### Single layers and their mean nearest-neighbour distance, maximum atomic spin moment and work function

For 11 single layers, we calculated the mean nearest-neighbour distance, maximum atomic spin moment and work function with vdW-DF-cx as implemented in SIESTA.

| crystal | mean nearest-neighbour distance (Å) | max. spin moment of an atom (μB) | work function (eV) |
|---|---|---|---|
| VPt2Te6 | 2.7153 | 1.87 | 4.721 |
| FeNiBr4 | 2.5575 | 3.58 | 5.336 |
| CoNiBr4 | 2.5410 | 2.41 | 5.784 |
| VPt2Se6 | 2.5390 | 1.42 | 5.346 |
| NiCuBr4 | 2.5344 | 1.33 | 6.070 |
| VMoSe4 | 2.5174 | 0.64 | 5.509 |
| VSnS4 | 2.4158 | 0.76 | 5.869 |
| CoCl2 | 2.4119 | 2.46 | 6.118 |
| V2FeO6 | 1.9134 | 3.13 | 6.660 |
| Mn2FeO6 | 1.8918 | 2.73 | 7.257 |
| CoO2 | 1.8666 | 0.66 | 7.707 |

The largest mean nearest-neighbour distance in the table belongs to VPt2Te6, at 2.7153 Å, and the smallest mean nearest-neighbour distance to CoO2, at 1.8666 Å. In most cases, the crystals with the larger mean nearest-neighbour distance have the smaller work function. The tendency does not hold for CoNiBr4 and VPt2Se6. Although CoNiBr4 has a larger mean nearest-neighbour distance, 2.5410 Å compared with 2.5390 Å, its work function of 5.784 eV is larger than the 5.346 eV of VPt2Se6.